### Computed minimum optical phonon frequency, transverse speed of sound and elastic constant C12 of crystals of four elements

Below are the minimum optical phonon frequency, transverse speed of sound and elastic constant C12 of 7 crystals of four elements. None of these numbers are measured. They come from PET-OMat-S calculations done in UPET. Keep in mind that the average atomic mass is simply worked out from the formula and involves no calculation of the crystal.

```
crystal            min. optical phonon at Γ (cm⁻¹)  mean atomic mass (u)  transverse speed of sound (km/s)  C12 (GPa)
Ti2NbCN2 (I4mm)                             172.63                    38                             5.135     191.90
Li4Cr3NiO8 (R-3m)                           156.92                    23                             3.682      87.70
MnCrInCu (P4mm)                             109.94                    71                             2.175      61.61
Al3NiRhIr (P4mm)                             99.31                    72                             3.062     126.20
Zn2CdCuO4 (P3m1)                             46.42                    46                             2.186      94.86
Ce2GaSb4As (I4mm)                            45.73                   114                             1.676      63.42
Cd2HgSe2S (I-4m2)                            27.07                   103                             1.619      25.54
```

On the whole, the transverse speed of sound rises along with the elastic constant C12: where the elastic constant C12 is higher, the transverse speed of sound is usually higher too. The trend does not hold everywhere. Al3NiRhIr has a higher elastic constant C12 than Li4Cr3NiO8 (126.20 GPa vs. 87.70 GPa), and still its transverse speed of sound (3.062 km/s) is lower than that of Li4Cr3NiO8 (3.682 km/s). Ti2NbCN2 has the highest elastic constant C12, at 191.90 GPa, while Cd2HgSe2S has the lowest, at 25.54 GPa.